**Computed mean nearest-neighbour distance, longitudinal speed of sound and transverse speed of sound of crystals that contain calcium**

Calculations with PET-OMat-S in UPET 0.3.1 supplied the mean nearest-neighbour distance, longitudinal speed of sound and transverse speed of sound of the 11 crystals that contain calcium shown in the table.

| crystal | structure | mean nearest-neighbour distance (Å) | longitudinal speed of sound (km/s) | transverse speed of sound (km/s) |
|---|---|---|---|---|
| Ca2TiNiO6 | P4/mmm | 2.044 | 7.75 | 4.525 |
| CaAl2 | cubic Laves | 2.998 | 6.95 | 4.418 |
| BaCaMn2O6 | Fm-3m | 2.119 | 6.53 | 3.937 |
| Ca2LiMg2B3N6 | Fmmm | 1.709 | 7.13 | 3.421 |
| CaFe2AsP | I4mm | 2.397 | 5.45 | 3.342 |
| Ca2PCl | R-3m | 2.892 | 5.07 | 2.907 |
| Ca2NbAlS6 | R3 | 2.461 | 5.16 | 2.839 |
| CaLiBi | P4/nmm | 3.037 | 3.42 | 2.090 |
| Ca2ZnPt | Amm2 | 2.830 | 3.54 | 1.901 |
| Na3CaYSe4 | P-43m | 2.827 | 3.92 | 1.773 |
| CaHgSn2 | P4/mmm | 3.324 | 2.84 | 1.410 |

The mean nearest-neighbour distance is largest for CaHgSn2, with 3.324 Å, and smallest for Ca2LiMg2B3N6, with 1.709 Å. On the whole, the mean nearest-neighbour distance falls as the longitudinal speed of sound rises, though the trend admits exceptions. One departure from the trend concerns CaAl2 and Ca2NbAlS6. The longitudinal speed of sound is 6.95 km/s for CaAl2 and 5.16 km/s for Ca2NbAlS6, while the mean nearest-neighbour distance is 2.998 Å and 2.461 Å respectively, so the mean nearest-neighbour distance of CaAl2 is larger.